**Calculated net spin moment per atom and formation energy of crystals of space group C2/m**

Below, the net spin moment per atom and formation energy are listed for 10 crystals of space group C2/m. These values were obtained from calculations with PBE+D3(BJ) in GPAW 26.7.0.

| crystal | net moment per atom (μB) | formation energy (eV/atom) |
|---|---|---|
| VSnSe2S2 | 0.13 | -0.5387 |
| Ti2VSe4S2 | 0.12 | -1.0603 |
| Ni2CuI6 | 0.39 | -0.3957 |
| VSn4S10 | 0.07 | -0.5814 |
| VSn2S6 | 0.11 | -0.6041 |
| Ni3CuI8 | 0.44 | -0.4029 |
| VSn2Se4S2 | 0.12 | -0.4652 |
| Hf2VSe6 | 0.13 | -1.0696 |
| VSnS4 | 0.12 | -0.6554 |
| ZrHfV2S8 | 0.17 | -1.2614 |

No clear tendency is found when the net spin moment per atom is compared with the formation energy in this set.